Calculated lattice parameter a, minimum direct gap and lattice parameter b for crystals of space group Pmmm that contain oxygen

The table lists the lattice parameter a, minimum direct gap and lattice parameter b of 6 crystals of space group Pmmm that contain oxygen, all calculated with optB88-vdW in CP2K.

```
crystal     a (Å)  minimum direct gap (eV)  b (Å)
BaZrHfPbO6   4.20                    3.605   5.93
BaSrZrHfO6   4.18                    3.446   5.91
BaCaZrHfO6   4.16                    3.437   5.88
ZrHfSi2O8    2.99                    1.963   6.46
ZrHfSn2O8    3.25                    1.688   6.83
ZrHfGe2O8    3.10                    0.935   6.63
```

On the whole, the lattice parameter a is larger where the minimum direct gap is larger. A departure from this is found for ZrHfSi2O8 and ZrHfSn2O8. Although the minimum direct gap of ZrHfSi2O8 is larger (1.963 eV versus 1.688 eV), its lattice parameter a is smaller (2.99 Å versus 3.25 Å).